For this part of the report, 17 crystals that contain thallium were calculated with PET-MAD-S 1.6 in UPET, and their volume per atom, maximum zone-centre phonon frequency without LO shift and density are given in the table.

| crystal | structure | volume per atom (Å³) | max. phonon at Γ, no LO shift (cm⁻¹) | density (g/cm³) |
|---|---|---|---|---|
| NaTlPb2I6 | P4/mmm | 49.6 | 128 | 4.70 |
| CsTlIBr | P4/mmm | 47.8 | 96 | 4.73 |
| KTlTe | Pnma | 37.9 | 132 | 5.41 |
| TlGeI3 | Cmcm | 37.3 | 131 | 5.86 |
| TiTl2CdTe4 | I-42m | 32.8 | 266 | 6.84 |
| Tl2BrCl | P4mm | 30.2 | 156 | 7.20 |
| Na2AlTlCl6 | P4/mmm | 30.1 | 586 | 2.71 |
| Na2Tl2PBr | P4mm | 29.7 | 260 | 5.28 |
| Mg2AlTlBr8 | Cmmm | 29.6 | 309 | 4.29 |
| Cs2GaTlBr3F3 | R3m | 28.1 | 272 | 4.95 |
| Ga4Tl4TeSe6S | Amm2 | 27.0 | 324 | 6.65 |
| Ga2Tl2SeS3 | Pm | 24.2 | 339 | 6.19 |
| Mg10AlTl | C2 | 22.1 | 270 | 2.97 |
| Tl2CS | R-3m | 19.3 | 339 | 9.75 |
| Tl2MoB2 | Imm2 | 17.2 | 816 | 10.15 |
| InTlN2 | P3m1 | 16.5 | 563 | 8.72 |
| Tl2BC2 | I4/mmm | 15.4 | 1493 | 9.56 |

I found that a larger volume per atom usually went together with a lower maximum zone-centre phonon frequency without LO shift. This did not hold for Na2AlTlCl6 and Mg10AlTl. The volume per atom of Na2AlTlCl6 was larger, 30.1 Å³ against 22.1 Å³, yet its maximum zone-centre phonon frequency without LO shift was higher, 586 cm⁻¹ against 270 cm⁻¹.